**Computed band gap, density and volume per atom for crystals of space group R-3m that contain tellurium**

The table lists 11 crystals of space group R-3m that contain tellurium. For each crystal it gives the band gap, density and volume per atom. All values were calculated with rVV10 in the unnamed plane-wave code.

| crystal | band gap (eV) | density (g/cm³) | volume per atom (Å³) |
|---|---|---|---|
| GeSnSb4Te8 | 0.19 | 6.05 | 33.30 |
| Bi2Te2S | 0.15 | 7.14 | 32.79 |
| Zr3TiTe8 | 0.00 | 5.89 | 31.52 |
| Hf3TiTe8 | 0.00 | 7.07 | 31.39 |
| GeTe | 0.00 | 5.54 | 30.03 |
| Bi2TeS2 | 0.91 | 6.80 | 29.77 |
| GeSb2Te2Se2 | 0.00 | 6.00 | 28.85 |
| Sc2Te2Se | 0.21 | 5.02 | 28.04 |
| AlSiTe | 0.87 | 3.64 | 27.81 |
| Sc2TeSe2 | 0.98 | 4.63 | 26.90 |
| Ga2GeTe2Se2 | 0.00 | 5.76 | 25.75 |

The volume per atom mostly grows with the density. A few crystals may break this pattern. An exception: Bi2TeS2 has a density of 6.80 g/cm³, above the 5.89 g/cm³ of Zr3TiTe8. Its volume per atom, 29.77 Å³, is smaller than the 31.52 Å³ of Zr3TiTe8. Hf3TiTe8 and GeSnSb4Te8 likewise go against the tendency. The density of Hf3TiTe8 (7.07 g/cm³) is higher than that of GeSnSb4Te8 (6.05 g/cm³). Even so, the volume per atom of Hf3TiTe8 (31.39 Å³) is smaller than that of GeSnSb4Te8 (33.30 Å³). We use density = 1.6605 × (mean atomic mass in u) / (volume per atom in Å³). The result is in g/cm³. Split the table by whether the crystals contain selenium. The 4 that do have a mean volume per atom of 27.38 Å³. The rest have 30.94 Å³. The volume per atom ranges from 25.75 Å³ to 33.30 Å³. The low end is Ga2GeTe2Se2. The high end is GeSnSb4Te8.